Listed below are 10 crystals that contain sulfur together with their band gap and formation energy. These quantities were computed at the LDA level, and SIESTA was used for all calculations.

```
crystal,structure,band gap (eV),formation energy (eV/atom)
Nb3SnS8,R3m,0.000,-0.9895
Zn6SeS5,P3m1,1.789,-0.8143
Zn2Cd4TeS5,C2,1.071,-0.6541
NbPtMo2S8,P-6m2,0.000,-0.9843
Cd3Te2S,Cm,0.268,-0.3941
Mo4Se5S3,Pm,0.706,-0.8633
Pt2Te2SeS,P3m1,0.000,-0.3533
CdPbS2,Pmmn,0.511,-0.6723
PbAs2Te2S2,R3m,0.000,-0.0856
MgPbS2,P4/mmm,0.000,-1.0201
```

For the 3 crystals that contain selenium, the band gap averages 0.832 eV, against 0.264 eV for all other entries. No consistent trend linking the band gap to the formation energy can be identified from the values listed. The band gaps obtained with LDA are usually underestimated relative to measurement.